Calculated band gap and effective hole mass for crystals of two elements

The table holds calculated band gap and effective hole mass for 7 crystals of two elements. All runs used PBE+D4 in CP2K.

```
crystal  structure  band gap (eV)  hole mass (mₑ)
CdTe      wurtzite          0.725            0.17
GaP           R-3m          0.830            0.22
CdS       wurtzite          1.173            0.34
Al2O3          R3m          4.166            0.78
RbH      rock salt          2.914            0.91
Al2Se3          R3          1.089            1.14
SiO2        rutile          5.205            1.29
```

SiO2 has the largest band gap here (5.205 eV), while CdTe has the smallest (0.725 eV). Where the band gap is larger, the effective hole mass is usually larger too. I note an exception in Al2O3 and Al2Se3. The band gap is 4.166 eV for Al2O3 and 1.089 eV for Al2Se3, and the effective hole mass is 0.78 mₑ and 1.14 mₑ, so the effective hole mass of Al2O3 is smaller.